This entry collects minimum direct gap, electronic permittivity and elastic constant C12 for 7 crystals that contain potassium. The values come from PBEsol calculations carried out in VASP 6.6.1.

```
crystal         structure  minimum direct gap (eV)  electronic relative permittivity  C12 (GPa)
KBaF3    cubic perovskite                      4.4                              2.41          4
KBr             rock salt                      4.3                              2.62          5
K2CdCl4            I4/mmm                      3.6                              2.83          9
KSbO3                 R-3                      3.0                              3.23         81
CsKMgS2             P-4m2                      2.3                              4.24         33
K2PdC2              P-3m1                      1.4                              5.67         17
KNbO3    cubic perovskite                      2.2                              6.53         77
```

Of the crystals listed, KSbO3 has the highest elastic constant C12 (81 GPa) and KBaF3 the lowest (4 GPa). The electronic permittivity and the elastic constant C12 tend to go up and down together across the table. Compare KSbO3 and K2PdC2: the elastic constant C12 is higher for KSbO3 (81 GPa as opposed to 17 GPa), yet the electronic permittivity of KSbO3 is lower, at 3.23 against 5.67.